Maximum shift of a host atom and defect formation energy in point defects in crystals that contain antimony

Here we look at 11 point defects in crystals that contain antimony. The table shows their maximum shift of a host atom and defect formation energy. We calculated these values with r2SCAN, using GPAW 26.7.0.

| crystal | crystal structure | defect | max. shift of a host atom (Å) | defect formation energy (eV) |
|---|---|---|---|---|
| AlGa2Sb3 | Pm | Sb vacancy (site 4 of 6), cell of 23 atoms | 0.51 | 3.2 |
| AlGa2Sb2As | P3m1 | Sb vacancy (next to 3 Al and 1 Ga), cell of 23 atoms | 0.68 | 3.5 |
| B12BiSb2As3P6 | Pm | B vacancy (site 7 of 9), cell of 23 atoms | 0.24 | 0.9 |
| Al3GaSbAs3 | R3m | Ga vacancy, cell of 31 atoms | 0.60 | 3.5 |
| Al3SbAsP | P3m1 | As vacancy, cell of 23 atoms | 0.34 | 4.4 |
| LuScNi2Sb2 | R3m | Ni vacancy (next to 3 Lu, 4 Sb and 1 Sc), cell of 23 atoms | 0.14 | 0.8 |
| Al2GaSbAs2 | P3m1 | Ga-on-Al antisite (next to 1 As and 3 Sb), cell of 24 atoms | 0.02 | 0.1 |
| Al3SbAs2 | P3m1 | Al interstitial, cell of 25 atoms | 0.16 | 3.1 |
| AlIn2SbP2 | P-3m1 | Al vacancy, cell of 23 atoms | 0.12 | 1.9 |
| NaSbTe2 | R-3m | Te-on-Na antisite, cell of 28 atoms | 0.10 | 2.5 |
| NbFeSb | half-Heusler | Sb-on-Nb antisite, cell of 24 atoms | 0.04 | 1.9 |

The maximum shift of a host atom and the defect formation energy tend to move together. Where the maximum shift of a host atom is larger, the defect formation energy is usually higher too. A few crystals may not follow this. The trend has exceptions, and the B vacancy in B12BiSb2As3P6 and the Te-on-Na antisite in NaSbTe2 are one example. The B vacancy in B12BiSb2As3P6 has a larger maximum shift of a host atom than the Te-on-Na antisite in NaSbTe2 (0.24 Å versus 0.10 Å). Still, the defect formation energy of the B vacancy in B12BiSb2As3P6 is lower (0.9 eV versus 2.5 eV). The Ni vacancy in LuScNi2Sb2 and the Sb-on-Nb antisite in NbFeSb give a further exception. Look first at the maximum shift of a host atom. The Ni vacancy in LuScNi2Sb2 has 0.14 Å, and the Sb-on-Nb antisite in NbFeSb has 0.04 Å. Now look at the defect formation energy. The Ni vacancy in LuScNi2Sb2 has 0.8 eV, and the Sb-on-Nb antisite in NbFeSb has 1.9 eV. So the defect formation energy of the Ni vacancy in LuScNi2Sb2 is lower, even though its maximum shift of a host atom is larger. Now split the table into two groups. 4 crystals contain gallium. Their mean maximum shift of a host atom is 0.45 Å. The remaining crystals have a mean maximum shift of a host atom of 0.16 Å. The defects are neutral. Their energies refer to exchanging atoms with the pure elements.